For 7 crystals of space group Pmc2_1, the table gives minimum optical phonon frequency and volume per atom. The values come from PBE calculations that I run in VASP 6.6.1. Unlike the other columns, the mean atomic mass follows directly from the formula.

| crystal | mean atomic mass (u) | min. optical phonon at Γ (cm⁻¹) | volume per atom (Å³) |
|---|---|---|---|
| GaAlSb2 | 85.1 | 42 | 30.10 |
| PtIrSi2 | 110.9 | 57 | 14.92 |
| GaNi2As | 65.5 | 88 | 13.84 |
| Ru2AsP | 77.0 | 95 | 14.73 |
| AlNi2As | 54.8 | 108 | 13.57 |
| GaAlN2 | 31.2 | 140 | 11.19 |
| CoNiB2 | 34.8 | 183 | 7.93 |

Of all the crystals here, CoNiB2 comes out with the highest minimum optical phonon frequency (183 cm⁻¹), while GaAlSb2 has the lowest (42 cm⁻¹). Crystals with a higher minimum optical phonon frequency mostly have a smaller volume per atom, though not without exception. Ru2AsP and GaNi2As go against this: Ru2AsP has the higher minimum optical phonon frequency (95 cm⁻¹ against 88 cm⁻¹), yet its volume per atom is larger, 14.73 Å³ against 13.84 Å³. The mean minimum optical phonon frequency is 126 cm⁻¹ among the crystals that contain nickel (there are 3) and 84 cm⁻¹ among the others.